### Table of volume per atom, density of states near the Fermi level and density for crystals of space group R32

The following table gathers 13 crystals of space group R32, together with their volume per atom, density of states near the Fermi level and density as calculated at the PBEsol level in SIESTA 5.4.2.

| crystal | volume per atom (Å³) | DOS within 0.2 eV of the Fermi level (states/eV per atom) | density (g/cm³) |
|---|---|---|---|
| GaCu3O3 | 11.244 | 0.78 | 6.51 |
| LaFe2BiO6 | 11.319 | 0.52 | 8.15 |
| LaTi2BiO6 | 12.099 | 0.42 | 7.41 |
| Ni3S2 | 12.932 | 0.38 | 6.17 |
| InCu5 | 12.940 | 0.29 | 9.25 |
| Ni3Se2 | 14.817 | 0.44 | 7.49 |
| InPd5 | 15.306 | 0.82 | 11.70 |
| Au5Pd | 16.822 | 0.31 | 17.95 |
| AgAu5 | 17.228 | 0.30 | 17.55 |
| InAu5 | 17.810 | 0.30 | 17.09 |
| Au5Sn | 18.101 | 0.27 | 16.87 |
| Ag5Sb | 18.271 | 0.30 | 10.01 |
| Pb5P | 27.905 | 0.52 | 10.58 |

The density is highest for Au5Pd, at 17.95 g/cm³, and lowest for Ni3S2, at 6.17 g/cm³. Crystals with a higher density tend to have a larger volume per atom as well. Contrary to this tendency, Au5Pd has a higher density than Pb5P (17.95 g/cm³ against 10.58 g/cm³), while its volume per atom is smaller (16.822 Å³ against 27.905 Å³). The density of a crystal follows directly from two numbers: the mean atomic mass and the volume per atom. Their quotient, taken in u per Å³ and multiplied by 1.6605, is the density in g/cm³.